Table of minimum direct gap and electron affinity for a set of films that contain silver

For this screening we calculated the minimum direct gap and electron affinity of 17 films that contain silver using PBE as implemented in CP2K, and the results are collected in the table. The geometries used here come from an earlier relaxation with PBEsol.

| crystal | crystal structure | film | minimum direct gap (eV) | electron affinity (eV) |
|---|---|---|---|---|
| LiTa2AgTe6(010) | C2/m | 3.7 Å | 0.50 | 4.41 |
| GaAgTe2(110) | I-42d | 6.7 Å | 0.98 | 4.12 |
| AgP2(001) | P2_1/c | 14.2 Å | 0.40 | 4.96 |
| AgBiS2(11-20) | R-3m | 8.0 Å | 0.86 | 3.84 |
| TiAg4S4(100) | I-42m | 5.9 Å | 1.47 | 4.53 |
| Ag2S(100) | Cmcm | 7.0 Å | 1.29 | 4.20 |
| GaAgO2(11-20) | P3m1 | 7.8 Å | 0.97 | 5.20 |
| Ag2CO3(001) | P2_1/m | 9.8 Å | 1.32 | 5.00 |
| LiCo2AgO4(010) | C2/m | 5.7 Å | 0.29 | 4.22 |
| Ag3PS4(100) | Pmn2_1 | 7.5 Å | 2.16 | 3.60 |
| AgSbTe2(11-20) | R-3m | 4.3 Å | 0.76 | 3.54 |
| LiAgCl2(10-10) | R-3m | 4.3 Å | 1.53 | 3.73 |
| CuAgSnSe3(010) | Cm | 6.2 Å | 0.25 | 4.81 |
| AgBiTeO(100) | P4/nmm | 8.1 Å | 0.34 | 3.71 |
| Ag2GeS3(010) | Cmc2_1 | 10.4 Å | 1.03 | 4.65 |
| ScAgS2(11-20) | R3m | 3.7 Å | 2.11 | 3.90 |
| YAgTe2(100) | P-42_1m | 13.8 Å | 0.88 | 4.39 |

In this table, the minimum direct gap and the electron affinity show no clear relation to each other. The minimum direct gap spans from 0.25 eV for CuAgSnSe3(010) up to 2.16 eV for Ag3PS4(100).

Close in minimum direct gap (0.98 eV and 0.97 eV), GaAgTe2(110) and GaAgO2(11-20) still end up well apart in electron affinity (4.12 eV and 5.20 eV). Of all the crystals, 6 contain sulfur. Their mean minimum direct gap is 1.49 eV, against 0.75 eV for the remaining ones.